Computed mean nearest-neighbour distance, minimum optical phonon frequency, formation energy and maximum zone-centre phonon frequency without LO shift across crystals that contain hafnium

For 6 crystals that contain hafnium, mean nearest-neighbour distance, minimum optical phonon frequency, formation energy and maximum zone-centre phonon frequency without LO shift were calculated with SIESTA at the vdW-DF level, and the results are collected below.

| crystal | structure | mean nearest-neighbour distance (Å) | min. optical phonon at Γ (cm⁻¹) | formation energy (eV/atom) | max. phonon at Γ, no LO shift (cm⁻¹) |
|---|---|---|---|---|---|
| Zr3HfO8 | P-4m2 | 2.087 | −44.35 | −3.658 | 631 |
| SrHfO3 | I4/mcm | 2.218 | −82.35 | −3.687 | 786 |
| Zr3HfS8 | P-4m2 | 2.563 | −79.77 | −1.587 | 370 |
| HfS2 | Pca2_1 | 2.554 | 64.86 | −1.679 | 372 |
| HfNbC2 | P4/mmm | 2.296 | 178.41 | −0.887 | 602 |
| HfTaC2 | P-4m2 | 2.130 | 125.80 | −0.453 | 713 |

At −0.453 eV/atom, the formation energy of HfTaC2 is the highest in the set, while SrHfO3 comes lowest with −3.687 eV/atom. As a rule, a higher formation energy goes along with a higher minimum optical phonon frequency in this table. The trend does not hold for Zr3HfS8 and Zr3HfO8. Although Zr3HfS8 has the higher formation energy (−1.587 eV/atom against −3.658 eV/atom), its minimum optical phonon frequency is lower: −79.77 cm⁻¹ against −44.35 cm⁻¹. Where the phonon table shows a negative frequency, the frequency is in fact imaginary. This indicates that the structure is not stable in its present form.